Computed maximum gap near the Fermi level, substitution energy, change in volume per atom and distance to the site's neighbours for point defects in crystals that contain gallium

For 10 point defects in crystals that contain gallium, the table gives maximum gap near the Fermi level, substitution energy, change in volume per atom and distance to the site's neighbours as calculated with PBEsol in VASP.

| crystal | crystal structure | defect | max. gap near the Fermi level (eV) | substitution energy (eV) | change in volume (%) | mean distance to neighbours (Å) |
|---|---|---|---|---|---|---|
| GaAlN2 | Pmc2_1 | Hg-doped, cell of 32 atoms | 2.235 | 5.17 | 2.572 | 2.216 |
| GaAl3N4 | Cm | Ge-doped, cell of 32 atoms | 3.075 | 2.79 | 1.189 | 1.982 |
| Al2GaAsP2 | P3m1 | Pb-doped, cell of 24 atoms | 0.437 | 2.36 | 2.801 | 2.667 |
| Ga3AlN4 | P-43m | B-doped, cell of 32 atoms | 2.370 | 1.79 | -3.224 | 1.644 |
| Al2GaAs2P | P3m1 | Ge-doped, cell of 24 atoms | 0.901 | 1.72 | 0.316 | 2.450 |
| AlGaO3 | R3c | In-doped, cell of 40 atoms | 3.610 | 1.34 | 1.765 | 2.143 |
| Ga5InP6 | P3m1 | Cd-doped, cell of 36 atoms | 0.779 | 1.25 | 0.979 | 2.497 |
| Al5GaAs6 | Pmm2 | S-doped, cell of 24 atoms | 1.152 | 0.17 | -0.710 | 2.450 |
| ScAlGaInO6 | R3 | Mg-doped, cell of 40 atoms | 3.357 | -0.44 | -0.957 | 2.143 |
| Li5GaTeN2 | P4/mmm | Cl-doped, cell of 36 atoms | 0.312 | -1.37 | -1.439 | 2.862 |

In most cases, the maximum gap near the Fermi level is smaller where the distance to the site's neighbours is larger. In-doped AlGaO3 runs against this: its distance to the site's neighbours is larger than that of B-doped Ga3AlN4 (2.143 Å against 1.644 Å), yet its maximum gap near the Fermi level, 3.610 eV, is larger than the 2.370 eV of B-doped Ga3AlN4. For the 3 crystals that contain phosphorus, the mean maximum gap near the Fermi level comes to 0.706 eV. The other crystals give a mean of 2.302 eV.

All defects here are neutral. Their energies refer to atoms exchanged with the pure elements.